**Calculated minimum direct gap and lattice parameter a: crystals of space group C2 that contain oxygen**

Each row holds one of 6 crystals of space group C2 that contain oxygen. The columns give minimum direct gap and lattice parameter a. The values come from calculations with PBE in ABINIT.

<table>
<tr><th>crystal</th><th>minimum direct gap (eV)</th><th>a (Å)</th></tr>
<tr><td>Mg2Se3C2O3</td><td>2.279</td><td>8.4031</td></tr>
<tr><td>Ti2GeO6</td><td>3.797</td><td>9.5107</td></tr>
<tr><td>TiGe2O6</td><td>4.081</td><td>9.6594</td></tr>
<tr><td>TiSi2O6</td><td>4.260</td><td>9.4747</td></tr>
<tr><td>HfSi2O6</td><td>5.330</td><td>9.8937</td></tr>
<tr><td>ZrSi2O6</td><td>5.411</td><td>9.9765</td></tr>
</table>

Of the crystals in the table, ZrSi2O6 has the largest lattice parameter a, at 9.9765 Å. The smallest lattice parameter a belongs to Mg2Se3C2O3, at 8.4031 Å. A larger lattice parameter a mostly goes with a larger minimum direct gap. This is a tendency, not a strict rule. Compare Ti2GeO6 with TiSi2O6. The lattice parameter a of Ti2GeO6 is larger: 9.5107 Å against 9.4747 Å. The minimum direct gap of Ti2GeO6 is smaller: 3.797 eV against 4.260 eV. The 3 crystals that contain silicon have a mean lattice parameter a of 9.7816 Å. For the others the mean is 9.1911 Å. One element moves down its group in TiSi2O6 9.4747 Å, ZrSi2O6 9.9765 Å, HfSi2O6 9.8937 Å. The lattice parameter a does not change monotonically.